## Calculated density of states near the Fermi level, work function and surface energy for films with (001) faces

Each of the 10 films with (001) faces in the table was calculated with PBEsol in Quantum ESPRESSO, and the columns give the density of states near the Fermi level, work function and surface energy that came out.

| crystal | crystal structure | film | DOS within 0.2 eV of the Fermi level (states/eV per atom) | work function (eV) | surface energy (J/m²) |
|---|---|---|---|---|---|
| BaPtSi(001) | P2_13 | 13.3 Å | 0.45 | 3.1 | 1.12 |
| TiSiGe(001) | C2/c | 10.8 Å | 0.64 | 4.0 | 1.92 |
| MoP4(001) | C2/c | 8.1 Å | 0.37 | 4.8 | 1.20 |
| W2Mo(001) | Fmmm | 13.4 Å | 0.63 | 4.9 | 3.49 |
| VNi2(001) | Immm | 18.8 Å | 1.04 | 5.0 | 3.09 |
| HfMoSi(001) | Pnma | 16.3 Å | 0.51 | 4.3 | 2.66 |
| La(001) | fcc | 10.3 Å | 1.89 | 2.8 | 0.85 |
| ZrNi(001) | Cmcm | 6.0 Å | 1.05 | 3.9 | 2.14 |
| Ti2CrN3(001) | Immm | 13.2 Å | 0.39 | 3.5 | 2.79 |
| TiCr2S4(001) | C2/m | 15.8 Å | 0.64 | 4.8 | 0.43 |

The highest density of states near the Fermi level belongs to La(001) (1.89 states/eV per atom), the lowest density of states near the Fermi level to MoP4(001) (0.37 states/eV per atom). We looked for a trend between the density of states near the Fermi level and the surface energy here and found none worth stating.